# Mean nearest-neighbour distance and work function of films with (0001) faces

For each of 16 films with (0001) faces the table gives mean nearest-neighbour distance and work function from PBEsol calculations run in Quantum ESPRESSO 7.5.

\begin{tabular}{lrrrr}
\hline
crystal & crystal structure & film & mean nearest-neighbour distance (Å) & work function (eV) \\
\hline
Ni(0001) & hcp & 4.0 Å & 2.41 & 5.176 \\
InMo3Se3(0001) & P6\_3/m & 6.7 Å & 2.63 & 4.337 \\
Rh(0001) & – & 11 Å, Rh at the surface & 2.64 & 5.366 \\
In3Ag2(0001) & P-3m1 & 11.7 Å & 2.86 & 4.087 \\
Li(0001) & – & 10 Å, Li at the surface & 2.98 & 3.388 \\
Pd(0001) & hcp & 6.8 Å & 2.72 & 5.456 \\
Zr3CN(0001) & R-3 & 5.3 Å & 2.11 & 4.515 \\
Ni3Sn(0001) & P6\_3/mmc & 8.4 Å & 2.51 & 4.841 \\
Cu(0001) & – & 14 Å, Cu at the surface & 2.51 & 4.967 \\
La(0001) & – & 12 Å, La at the surface & 3.53 & 3.321 \\
In(0001) & P6\_3/mmc & 19.0 Å & 3.26 & 3.924 \\
KMo3Te3(0001) & P6\_3/m & 6.8 Å & 2.77 & 4.186 \\
Ta2Co9W(0001) & R-3m & 18.4 Å & 2.45 & 5.041 \\
TiNi3(0001) & P6\_3/mmc & 6.2 Å & 2.47 & 5.072 \\
Zr(0001) & – & 13 Å, Zr at the surface & 3.05 & 4.308 \\
MnFe2Ni9(0001) & P-3m1 & 18.2 Å & 2.45 & 5.206 \\
\hline
\end{tabular}

Sorting by work function roughly reverses the order by mean nearest-neighbour distance, with smaller mean nearest-neighbour distances mostly among crystals of larger work function. Not every pair fits. Although the work function of Pd(0001) is larger than that of Zr3CN(0001) (5.456 eV, 4.515 eV), its mean nearest-neighbour distance, 2.72 Å, is larger than the 2.11 Å of Zr3CN(0001). Averaged over the 4 crystals that contain nickel, the work function is 5.074 eV, against 4.408 eV for the rest.